# Films that contain indium, computed ionisation energy and band gap

Calculated ionisation energy and band gap for 7 films that contain indium follow. Method: optB86b-vdW, program: VASP 6.6.1. Geometry came from a prior r2SCAN relaxation.

```
crystal           crystal structure    film  ionisation energy (eV)  band gap (eV)
InB3Sb2P2(11-20)                R3m   9.3 Å                    4.90            0.4
In3SbAsP(010)                    Cm   6.6 Å                    5.01            0.4
InAs(110)               zinc blende   8.6 Å                    5.02            0.8
InAgSe2(110)                  I-42d  13.1 Å                    5.69            0.8
AlInP2(100)                   P-4m2  10.0 Å                    5.43            1.0
InBP2(11-20)                    R3m   3.6 Å                    5.47            1.2
TaInO4(010)                    P2/c  11.6 Å                    7.16            3.1
```

- As a rule, the ionisation energy is higher in crystals whose band gap is larger.
- AlInP2(100) and InAgSe2(110) go against this tendency. AlInP2(100) has the larger band gap (1.0 eV against 0.8 eV), yet its ionisation energy is lower: 5.43 eV against 5.69 eV.
- Ionisation energy is highest for TaInO4(010), at 7.16 eV, and lowest for InB3Sb2P2(11-20), at 4.90 eV.
- Mean ionisation energy: 5.20 eV for the 4 crystals that contain phosphorus, 5.96 eV for the rest.